## A table of band gaps for crystals that contain phosphorus

For this table we took 17 crystals that contain phosphorus and ran HSE06@PBE calculations in GPAW to get their band gaps. The geometries came from an earlier relaxation with PBE. The mean atomic mass column came from the formulas, not from the calculations.

```
crystal,structure,mean atomic mass (u),band gap (eV)
K3P,P6_3/mmc,37.07,0.82
Ga10SbAsP8,Pm,57.09,1.04
AlBP2,P3m1,24.93,1.19
Li4CdP2,R-3m,28.87,1.25
Al4PN3,Pm,22.62,1.38
AlGa2In3AsP5,P1,61.72,1.44
Al2In4AsP5,Pm,61.92,1.48
Al12SbAsP10,Amm2,34.59,1.59
Ga2InP3,Imm2,57.86,1.80
La2ZnP2Te,P-6m2,88.79,1.87
Y2Si3P4O3,P-42_1m,36.16,2.01
Ga2B2PN3,Cm,29.26,2.01
AlGa6InP8,Pm,50.50,2.11
Ag10P2S8I3Cl,Cm,75.55,2.25
Al2InP3,Cmc2_1,43.62,2.52
Mg2PCl,P3m1,28.76,2.56
Al2GaPN2,P2_1,30.45,3.60
```

We looked for a link between band gap and mean atomic mass and, for these crystals, did not find a clear one. For band gap, the range ran from 0.82 eV for K3P up to 3.60 eV for Al2GaPN2. Among the 3 crystals that contain nitrogen, the average band gap was 2.33 eV, against 1.71 eV among all the others.